We calculated the surface energy and band gap of 20 films with (11-20) faces that contain antimony with r2SCAN in GPAW 26.7.0. The results are collected in the table below.

| crystal | crystal structure | film | surface energy (J/m²) | band gap (eV) |
|---|---|---|---|---|
| AlIn2SbAs2(11-20) | P3m1 | 8.6 Å | 0.48 | 1.241 |
| SrCuSb(11-20) | P6_3/mmc | 8.9 Å | 0.83 | 1.055 |
| GaInSb2(11-20) | R3m | 4.5 Å | 0.39 | 1.289 |
| Al2InSb3(11-20) | P3m1 | 6.7 Å | 0.59 | 0.388 |
| In2SbAs(11-20) | R3m | 4.5 Å | 0.39 | 1.560 |
| SbAs(11-20) | R3m | 18.3 Å | 0.59 | 0.000 |
| AlIn2SbP2(11-20) | P-3m1 | 7.6 Å | 0.31 | 0.000 |
| SrHfSb2(11-20) | R-3m | 8.4 Å | 0.77 | 0.370 |
| NiSb(11-20) | NiAs type | 3.9 Å | 0.77 | 0.000 |
| CdSiSbN(11-20) | P3m1 | 9.8 Å | 0.39 | 0.976 |
| AlIn2Sb3(11-20) | P3m1 | 6.8 Å | 0.52 | 0.444 |
| NaSbO3(11-20) | R-3 | 10.7 Å | 1.20 | 2.771 |
| AlSb(11-20) | wurtzite | 8.7 Å | 0.58 | 1.593 |
| AlBSbN(11-20) | P3m1 | 6.8 Å | 0.27 | 0.638 |
| CsSbF6(11-20) | R-3 | 3.8 Å | 0.12 | 6.880 |
| InAuSb2(11-20) | P3m1 | 8.6 Å | 0.19 | 0.000 |
| Al2GaSb3(11-20) | P3m1 | 8.7 Å | 0.62 | 0.992 |
| Al4SbAs2P(11-20) | P3m1 | 4.1 Å | 0.59 | 2.153 |
| NiCuSb2(11-20) | P-3m1 | 8.1 Å | 0.83 | 0.000 |
| B3SbAs2(11-20) | P3m1 | 5.2 Å | 1.38 | 0.000 |

Knowing the surface energy of a crystal in this table does not tell us much about its band gap.